A comparison of volume per atom and density in crystals that contain gadolinium

Calculations with PBE in the unnamed code provided the volume per atom and density of 10 crystals that contain gadolinium, which are presented in the following table. The mean atomic mass given in the table is not a calculated quantity. It follows directly from the chemical formula.

```
crystal           volume per atom (Å³)  density (g/cm³)  mean atomic mass (u)
GdO4 (R-3m)                      11.20              6.6                  44.2
Gd2ZrN3 (P-3m1)                  14.12              8.8                  74.6
GdN (I4mm)                       15.49              9.2                  85.6
GdN (NiAs type)                  15.78              9.0                  85.6
GdRuAsO (P4/nmm)                 16.94              8.6                  87.3
GdN (wurtzite)                   18.10              7.9                  85.6
GdIrF (P4/nmm)                   18.48             11.0                 122.8
GdRe (CsCl type)                 20.71             13.8                 171.7
Gd2O (I4_1/amd)                  21.15              8.6                 110.2
Gd3Ru (P6/mmm)                   24.88              9.6                 143.2
```

The largest volume per atom in the table belongs to Gd3Ru, with 24.88 Å³. At the other end of the range lies GdO4, with 11.20 Å³. A positive relation between volume per atom and mean atomic mass is apparent. Crystals whose volume per atom is larger generally have a higher mean atomic mass, though not in every case. One departure from the trend concerns GdN (wurtzite) and GdRuAsO. With 18.10 Å³ against 16.94 Å³, GdN (wurtzite) has the larger volume per atom, but its mean atomic mass (85.6 u) is lower than that of GdRuAsO (87.3 u).